A table of sheets that contain sulfur with their minimum direct gap and mean nearest-neighbour distance

The table lists 6 sheets that contain sulfur with their minimum direct gap and mean nearest-neighbour distance, calculated with PBEsol+D3 in GPAW 26.7.0.

\begin{tabular}{lrrr}
\hline
crystal & form & minimum direct gap (eV) & mean nearest-neighbour distance (Å) \\
\hline
Al2SeS & 4 layers & 2.34 & 2.37 \\
GaInS2 & single layer & 2.26 & 2.43 \\
InS & single layer & 2.02 & 2.51 \\
SnSeS & 4 layers & 0.88 & 2.62 \\
GaInSeS & parallel, Se over S & 1.27 & 2.49 \\
SnS2 & single layer & 1.82 & 2.56 \\
\hline
\end{tabular}

The minimum direct gap ranges from 0.88 eV for SnSeS to 2.34 eV for Al2SeS. The minimum direct gap and the mean nearest-neighbour distance tend to move in opposite directions: a larger minimum direct gap usually means a smaller mean nearest-neighbour distance. The tendency does not hold for InS and GaInSeS. Although InS has the larger minimum direct gap, 2.02 eV compared with 1.27 eV, its mean nearest-neighbour distance of 2.51 Å is larger than the 2.49 Å of GaInSeS. Averaged over the 3 crystals that contain selenium, the minimum direct gap is 1.50 eV. For the remaining crystals the mean is 2.03 eV.